### Work function and density of states near the Fermi level in a set of films with (110) faces

This brief collects calculated values of work function and density of states near the Fermi level for 15 films with (110) faces. All calculations were done with MS2 in GPAW. All geometries had been relaxed with PBEsol prior to the calculations reported here.

\begin{tabular}{lrrrr}
\hline
crystal & crystal structure & film & work function (eV) & DOS within 0.2 eV of the Fermi level (states/eV per atom) \\
\hline
Al3Pt2Ir5(110) & – & 11 Å, Pt at the surface & 5.686 & 0.526 \\
AlIr(110) & – & 11 Å, Al at the surface & 5.146 & 0.320 \\
Cu2Au(110) & – & 8 Å, Au at the surface & 5.016 & 0.326 \\
TeSe(110) & P4/mmm & 11.6 Å & 4.912 & 0.502 \\
Ta(110) & bcc & 7.0 Å & 4.872 & 1.262 \\
Al4Cu3Pt2(110) & – & 12 Å, Pt at the surface & 4.820 & 0.309 \\
W5Mo2(110) & C2/m & 12.9 Å & 4.587 & 0.669 \\
HfRu(110) & – & 9 Å, Hf at the surface & 4.491 & 0.584 \\
TiPdSi2(110) & Pmc2\_1 & 8.8 Å & 4.472 & 0.510 \\
CuSn4(110) & Ccce & 5.5 Å & 4.412 & 0.409 \\
ZrHfRu2(110) & – & 9 Å, Zr at the surface & 4.355 & 0.691 \\
TaTe3S(110) & – & 9 Å, S at the surface & 4.262 & 0.444 \\
TaTe3Se(110) & – & 9 Å, Se at the surface & 4.215 & 0.416 \\
MgZrInRu(110) & P4mm & 11.6 Å & 4.160 & 0.689 \\
LiZn(110) & CsCl type & 10.7 Å & 3.599 & 0.369 \\
\hline
\end{tabular}

The density of states near the Fermi level ranges from 0.309 states/eV per atom for Al4Cu3Pt2(110) to 1.262 states/eV per atom for Ta(110). Across these entries, the density of states near the Fermi level and the work function vary without an evident pattern between them. The mean density of states near the Fermi level is 0.348 states/eV per atom among the 3 crystals that contain copper and 0.582 states/eV per atom among those that do not.